# Values of maximum gap near the Fermi level and change in volume per atom in a set of point defects in crystals that contain aluminium

Below are PBE values of maximum gap near the Fermi level and change in volume per atom for 10 point defects in crystals that contain aluminium, all calculated with GPAW.

| crystal | crystal structure | defect | max. gap near the Fermi level (eV) | change in volume (%) |
|---|---|---|---|---|
| Al2SbP | P-4m2 | Cd-doped, cell of 32 atoms | 0.4 | 0.8 |
| AlAs | wurtzite | 12.5% Si | 0.7 | -0.2 |
| Al5GaAs6 | P3m1 | Zn-doped, cell of 36 atoms | 0.9 | -0.1 |
| Al2In2AsP3 | R3m | Zn-doped, cell of 32 atoms | 1.1 | -0.2 |
| AlP | Imm2 | Te-doped, +0.8% biaxial strain in the (110) plane, cell of 32 atoms | 1.3 | 0.9 |
| AlH3 | R-3c | Sn-doped, −1.6% biaxial strain in the (0001) plane, cell of 64 atoms | 1.5 | 2.8 |
| Al2AsP | P3m1 | Ge-doped, +1.2% biaxial strain in the (0001) plane, cell of 36 atoms | 1.6 | 0.5 |
| ScAl5N6 | R3 | C-doped, cell of 24 atoms | 3.0 | 1.1 |
| AlN | wurtzite | P-doped, cell of 36 atoms | 3.0 | 4.1 |
| Al2O3 | R-3c | Sc-doped, cell of 40 atoms | 5.6 | 2.1 |

Crystals with a larger maximum gap near the Fermi level tend to have a larger change in volume per atom as well. Exceptions exist. One is Zn-doped Al2In2AsP3, whose maximum gap near the Fermi level of 1.1 eV is larger than the 0.4 eV of Cd-doped Al2SbP, while its change in volume per atom of -0.2 % is smaller than the 0.8 % of Cd-doped Al2SbP. For the 4 crystals that contain arsenic, the mean change in volume per atom comes to 0.0 %. The other crystals average 2.0 %.